Here we collect calculated values of the maximum shift of a host atom, outward shift of the neighbours and defect formation energy for 6 point defects in crystals that contain mercury. Every value comes from PET-OMat-S calculations run in UPET.

| crystal | crystal structure | defect | max. shift of a host atom (Å) | mean outward shift of neighbours (Å) | defect formation energy (eV) |
|---|---|---|---|---|---|
| CdHgTeS | P3m1 | Cd vacancy, +0.8% biaxial strain in the (0001) plane, cell of 35 atoms | 0.409 | -0.4 | 1.9 |
| CdHgSeS | P3m1 | Cd vacancy, cell of 35 atoms | 0.248 | -0.2 | 3.0 |
| CdHgTeSe | R3m | Te-on-Se antisite, cell of 28 atoms | 0.178 | 0.1 | 0.1 |
| Cd2HgS3 | P3m1 | Cd vacancy (site 2 of 2), cell of 23 atoms | 0.144 | 0.0 | 3.8 |
| Mg5Hg3 | P6_3/mcm | Hg-on-Mg antisite (5-fold site), cell of 32 atoms | 0.206 | 0.0 | 0.9 |
| ZnHgS2 | P3m1 | Hg vacancy (site 3 of 3), cell of 35 atoms | 0.220 | -0.2 | 2.1 |

For the outward shift of the neighbours, the extremes are the Te-on-Se antisite in CdHgTeSe (0.1 Å) and the Cd vacancy in CdHgTeS (-0.4 Å), the former being the largest and the latter the smallest. There is a tendency, rather than a strict rule, for a larger maximum shift of a host atom to accompany a smaller outward shift of the neighbours. Compare the Te-on-Se antisite in CdHgTeSe with the Cd vacancy in Cd2HgS3. The maximum shift of a host atom is 0.178 Å for the Te-on-Se antisite in CdHgTeSe and 0.144 Å for the Cd vacancy in Cd2HgS3, so the Te-on-Se antisite in CdHgTeSe has the larger maximum shift of a host atom, but its outward shift of the neighbours is larger: 0.1 Å against 0.0 Å. The defects are neutral, and their energies refer to atoms exchanged with the pure elements.